The minimum optical phonon frequency, maximum zone-centre phonon frequency without LO shift, density and mean nearest-neighbour distance of crystals of space group R-3m

For 15 crystals of space group R-3m, we calculated the minimum optical phonon frequency, maximum zone-centre phonon frequency without LO shift, density and mean nearest-neighbour distance with PET-OMAD-S in UPET 0.3.1, and the results are listed in the table.

| crystal | min. optical phonon at Γ (cm⁻¹) | max. phonon at Γ, no LO shift (cm⁻¹) | density (g/cm³) | mean nearest-neighbour distance (Å) |
|---|---|---|---|---|
| Ca4Au2PbBi | 32 | 183.32 | 7.73 | 3.1157 |
| K4CdAs2 | 35 | 259.17 | 2.65 | 2.9768 |
| K4CdP2 | 47 | 345.36 | 2.24 | 2.8915 |
| KYS2 | 102 | 265.84 | 3.19 | 2.8399 |
| AuSbS2 | 82 | 253.95 | 8.03 | 2.6847 |
| Zr2AlRh4Bi | 64 | 344.47 | 10.30 | 2.6287 |
| Al2Cu5Ag | 65 | 275.09 | 7.81 | 2.4840 |
| KYO2 | 102 | 464.27 | 4.23 | 2.4093 |
| SiGe3S8 | 95 | 435.47 | 3.80 | 2.3532 |
| TaW2C | 69 | 612.92 | 16.78 | 2.3154 |
| NaScO2 | 163 | 520.09 | 3.57 | 2.1991 |
| Hf2Mo3N5 | -172 | 549.05 | 11.36 | 2.1794 |
| Sr2BIN2 | 43 | 1705.29 | 4.16 | 2.0831 |
| Hf5SiN8 | 23 | 836.69 | 10.04 | 2.0310 |
| GeC | 137 | 959.33 | 5.76 | 1.7733 |

- Of all the crystals listed, Ca4Au2PbBi has the largest mean nearest-neighbour distance (3.1157 Å) and GeC the smallest (1.7733 Å).
- As a rule, the crystals with a larger mean nearest-neighbour distance have a lower maximum zone-centre phonon frequency without LO shift, though the rule is not strict.
- K4CdP2 and AuSbS2 run against this: K4CdP2 has the larger mean nearest-neighbour distance (2.8915 Å against 2.6847 Å), yet its maximum zone-centre phonon frequency without LO shift is higher (345.36 cm⁻¹ against 253.95 cm⁻¹).

In the table of phonon frequencies, a negative value stands for an imaginary frequency. An imaginary frequency tells us that the structure is not stable in this form.